Below are the surface energy and density of states near the Fermi level of 14 films that contain nitrogen. The values are results of PBEsol calculations carried out with VASP 6.6.1.

```
crystal,crystal structure,film,surface energy (J/m²),DOS within 0.2 eV of the Fermi level (states/eV per atom)
Ti2Al2CN(010),Imm2,4.2 Å,1.386,0.649
ZrTi3N4(110),P4/mmm,8.6 Å,1.422,0.452
ZrHf2Ti2N5(010),Imm2,4.4 Å,1.616,0.567
YSc2N3(110),I4/mmm,9.3 Å,1.097,0.017
V2N(110),I4_1/amd,7.0 Å,3.091,0.948
Nb2WCN2(010),Amm2,8.8 Å,3.168,0.476
ZrTiN(100),Pmn2_1,6.3 Å,2.512,1.032
HfN(001),rock salt,18.0 Å,1.705,0.292
InN(110),rock salt,8.2 Å,1.710,0.236
TiNb3CN3(11-20),R3m,6.2 Å,2.781,0.546
WMo2N3(11-20),P-6m2,4.3 Å,2.332,0.648
Nb4V2C3N3(100),C2/m,4.6 Å,2.760,0.541
ZrTiN2(001),Pmmn,12.4 Å,2.949,0.491
TiVCN(11-20),R3m,7.4 Å,3.125,0.544
```

The surface energy ranges from 1.097 J/m² for YSc2N3(110) to 3.168 J/m² for Nb2WCN2(010). Comparing the surface energy with the density of states near the Fermi level for these crystals gives no clear relation. Separating the 3 crystals that contain vanadium from the others gives mean surface energies of 2.992 J/m² and 2.062 J/m², respectively.